This table shows the effective electron mass and effective hole mass of 8 sheets that contain selenium. None of the values is measured: all were calculated in GPAW with GLLB-SC. The crystal structures were relaxed beforehand with PBE+D3(BJ), a different method from the one used for these values.

| crystal | form | electron mass (mₑ) | hole mass (mₑ) |
|---|---|---|---|
| MoTeSe | 3 layers | 0.575 | 0.8 |
| PtSnSeS3 | single layer | 0.525 | 0.6 |
| ZrHfSe2S2 | single layer | 0.416 | 0.2 |
| W2Se3S | single layer | 0.403 | 0.4 |
| InBiSe3 | 3 layers | 0.380 | 0.6 |
| HfSe2 | single layer | 0.351 | 0.2 |
| GaInTeSe | single layer | 0.226 | 0.2 |
| GaSe | 3 layers | 0.152 | 1.8 |

No clear connection between the effective electron mass and the effective hole mass can be seen among the crystals listed. Among the crystals in the table, MoTeSe has the largest effective electron mass (0.575 mₑ), and GaSe has the smallest effective electron mass (0.152 mₑ).